Computed Young's modulus, band gap, mean nearest-neighbour distance and density of states near the Fermi level for crystals of space group Fm-3m

Here you'll find 10 crystals of space group Fm-3m. For each, the Young's modulus, band gap, mean nearest-neighbour distance and density of states near the Fermi level were calculated with PBEsol in GPAW 26.7.0.

```
crystal    Young's modulus (GPa)  band gap (eV)  mean nearest-neighbour distance (Å)  DOS within 0.2 eV of the Fermi level (states/eV per atom)
Ba3Sr                      15.41           0.00                                4.187                                                        1.4
Li3Au                      29.03           0.00                                2.708                                                        0.3
Fe3Sn                     136.98           0.00                                2.567                                                        0.8
NaLi3                      10.16           0.00                                3.166                                                        0.5
Li3Cd                      24.73           0.00                                2.851                                                        0.4
Li3Zn                      24.94           0.00                                2.755                                                        0.5
Ba2TiNbO6                 268.56           0.00                                2.180                                                        0.2
Zn6Mo                     131.12           0.00                                2.679                                                        0.7
Li3Ag                      22.52           0.00                                2.772                                                        0.4
Li3Hg                      27.23           0.00                                2.810                                                        0.4
```

The mean nearest-neighbour distance and the Young's modulus mostly move in opposite directions, so a larger mean nearest-neighbour distance usually means a lower Young's modulus. Ba3Sr doesn't follow this tendency: its mean nearest-neighbour distance is larger than that of NaLi3 (4.187 Å against 3.166 Å), yet its Young's modulus is higher (15.41 GPa against 10.16 GPa). Going down a group, as in Li3Zn 24.94 GPa, Li3Cd 24.73 GPa, Li3Hg 27.23 GPa, the Young's modulus doesn't change in one direction throughout.